Calculated bulk modulus, elastic constant C11, mean nearest-neighbour distance and shear modulus of crystals of space group I4mm

We calculated the bulk modulus, elastic constant C11, mean nearest-neighbour distance and shear modulus of 14 crystals of space group I4mm with PBEsol, using the unnamed code, and the results are listed below.

| crystal | bulk modulus (GPa) | C11 (GPa) | mean nearest-neighbour distance (Å) | shear modulus (GPa) |
|---|---|---|---|---|
| NbVMo | 214.52 | 346 | 2.6666 | 46.5 |
| VWGe | 223.49 | 323 | 2.6378 | 88.7 |
| Ta2V2Si4As3P | 171.21 | 368 | 2.5276 | 110.2 |
| HfTi2CN2 | 273.68 | 547 | 2.1025 | 195.6 |
| Ti2NbC2N | 294.79 | 568 | 2.1146 | 208.6 |
| Al4Bi3Sb | 27.53 | 64 | 2.8067 | 15.8 |
| Ti3TaGe2 | 157.24 | 203 | 2.6112 | 64.7 |
| SrMg2ZnIn | 39.16 | 42 | 2.8768 | 13.2 |
| BaGa3Cu | 61.36 | 107 | 2.6833 | 34.0 |
| TiAlCu | 133.56 | 183 | 2.5858 | 68.1 |
| TiTaVC3 | 308.30 | 593 | 2.0874 | 218.0 |
| TiTaWC3 | 331.62 | 628 | 2.1260 | 218.1 |
| LaBiTeO2 | 73.63 | 152 | 2.5633 | 33.7 |
| ZrHfAlN3 | 261.08 | 520 | 2.1073 | 190.0 |

SrMg2ZnIn comes out on top in mean nearest-neighbour distance, at 2.8768 Å, while TiTaVC3 sits at the bottom with 2.0874 Å. If you compare pairs of crystals, the one with the higher shear modulus mostly has the smaller mean nearest-neighbour distance. An example that breaks the pattern: VWGe (shear modulus 88.7 GPa, mean nearest-neighbour distance 2.6378 Å) and LaBiTeO2 (shear modulus 33.7 GPa, mean nearest-neighbour distance 2.5633 Å). Although the shear modulus of VWGe is higher, its mean nearest-neighbour distance is larger.